Calculated distance to the site's neighbours and change in volume per atom for point defects in crystals that contain arsenic

I ran LDA calculations in VASP 6.6.1 for 11 point defects in crystals that contain arsenic and collected their distance to the site's neighbours and change in volume per atom in the table below.

\begin{tabular}{lrrrr}
\hline
crystal & crystal structure & defect & mean distance to neighbours (Å) & change in volume (\%) \\
\hline
AlGa2AsP2 & P3m1 & 25\% Sn & 2.6248 & 5.617 \\
LiAsO3 & R-3 & Bi-doped, cell of 40 atoms & 2.0822 & 3.807 \\
In2SbAs & P-4m2 & 25\% Sn & 2.6681 & 2.413 \\
AlGa4As3P2 & R3m & Ge-doped, cell of 30 atoms & 2.3824 & 0.054 \\
Ga3As2P & P3m1 & 8.33\% Se & 2.5154 & 1.156 \\
Ga5As4P & I-4 & Si-doped, cell of 30 atoms & 2.3834 & 0.590 \\
Ga4AsN3 & P3m1 & Si-doped, cell of 32 atoms & 2.2913 & -1.093 \\
In4Sb2AsP & I-4 & Se-doped, cell of 32 atoms & 2.7630 & -0.386 \\
Al2Ga2AsN3 & Cm & 25\% Pb & 2.3505 & 5.253 \\
Al4AsP3 & Amm2 & Pb-doped, cell of 32 atoms & 2.6583 & 2.066 \\
AlAs & wurtzite & 12.5\% Pb & 2.7181 & 4.666 \\
\hline
\end{tabular}

Set side by side, the changes in volume per atom and distances to the site's neighbours of these crystals show no clear pattern. The 5 crystals that contain aluminium have a mean change in volume per atom of 3.531 %, the others one of 1.081 %. Of all entries, AlGa2AsP2 with 25% Sn comes out with the largest change in volume per atom (5.617 %). The smallest change in volume per atom is that of Si-doped Ga4AsN3, at −1.093 %.